The table collects calculated outward shift of the neighbours, defect formation energy and maximum shift of a host atom for 8 silicon vacancies. The method was PBEsol, and the program GPAW.

| crystal | crystal structure | defect | mean outward shift of neighbours (Å) | defect formation energy (eV) | max. shift of a host atom (Å) |
|---|---|---|---|---|---|
| SiGe3 | P3m1 | Si vacancy (site 2 of 2), cell of 31 atoms | -0.22 | 2.13 | 0.6 |
| Si4Ge3Sn | P3m1 | Si vacancy (site 4 of 4), cell of 31 atoms | -0.17 | 2.29 | 0.5 |
| SiGe | P-6m2 | Si vacancy, cell of 35 atoms | -0.29 | 2.51 | 0.4 |
| Si2Ge | P3m1 | Si vacancy (site 3 of 8), cell of 35 atoms | -0.37 | 2.54 | 0.4 |
| TaSiC2 | R3m | Si vacancy, cell of 27 atoms | 0.34 | 3.82 | 0.4 |
| Si7SnC8 | Cm | Si vacancy (site 5 of 7), cell of 31 atoms | 0.27 | 7.36 | 0.3 |
| Si7Ge5 | Cm | Si vacancy (site 4 of 7), cell of 23 atoms | -0.15 | 2.76 | 0.3 |
| Si15Ge | Amm2 | Si vacancy (site 3 of 11), cell of 31 atoms | -0.23 | 3.33 | 0.2 |

No crystal in the table exceeds the Si vacancy in SiGe3 in maximum shift of a host atom, which reaches 0.6 Å there, and none falls below the Si vacancy in Si15Ge, at 0.2 Å. By and large, the defect formation energy falls as the maximum shift of a host atom rises in this table, so that a larger maximum shift of a host atom usually means a lower defect formation energy. The tendency has exceptions. One is the Si vacancy in TaSiC2, which has a larger maximum shift of a host atom than the Si vacancy in Si7Ge5 (0.4 Å against 0.3 Å) but a defect formation energy of 3.82 eV, higher than the 2.76 eV of the Si vacancy in Si7Ge5.

The defects are neutral, and their energies refer to atoms exchanged with the pure elements.